### Point defects in crystals that contain sulfur: calculated maximum gap near the Fermi level, change in volume per atom and distance to the site's neighbours

The table below summarises the maximum gap near the Fermi level, change in volume per atom and distance to the site's neighbours of 9 point defects in crystals that contain sulfur. All values were obtained from r2SCAN+rVV10 calculations performed in VASP 6.6.1.

| crystal | crystal structure | defect | max. gap near the Fermi level (eV) | change in volume (%) | mean distance to neighbours (Å) |
|---|---|---|---|---|---|
| Ge8Se7S | Pm | I-doped, cell of 32 atoms | 0.98 | 0.634 | 3.00 |
| HfTiS4 | P-3m1 | Bi-doped, cell of 24 atoms | 0.32 | 3.738 | 2.97 |
| ZrHfS4 | P-3m1 | I-doped, cell of 24 atoms | 1.20 | 3.421 | 2.96 |
| MnPS3 | C2/m | Sn-doped, cell of 30 atoms | 1.33 | 3.771 | 2.85 |
| Se5S | P1 | 10% Sb | 0.49 | -0.167 | 2.65 |
| PtS2 | CdI2 type | 2.78% Sb | 0.28 | -1.200 | 2.62 |
| HgPbS2 | R3m | 12.5% As | 0.55 | 1.147 | 2.60 |
| SnSeS | P3m1 | Al-doped, cell of 24 atoms | 0.72 | -4.382 | 2.49 |
| ZrS2 | CdI2 type | Mo-doped, cell of 27 atoms | 0.53 | -2.159 | 2.48 |

Values of the distance to the site's neighbours range from 2.48 Å for Mo-doped ZrS2 to 3.00 Å for I-doped Ge8Se7S. In broad terms, the distance to the site's neighbours tends to be larger where the change in volume per atom is larger.

Sn-doped MnPS3 and I-doped Ge8Se7S run counter to this tendency. The change in volume per atom of Sn-doped MnPS3 (3.771 %) exceeds that of I-doped Ge8Se7S (0.634 %), whereas the distance to the site's neighbours of Sn-doped MnPS3 (2.85 Å) is smaller than that of I-doped Ge8Se7S (3.00 Å). Another deviation concerns HgPbS2 with 12.5% As and Se5S with 10% Sb. Although the change in volume per atom of HgPbS2 with 12.5% As is larger (1.147 % versus -0.167 %), its distance to the site's neighbours is smaller (2.60 Å versus 2.65 Å).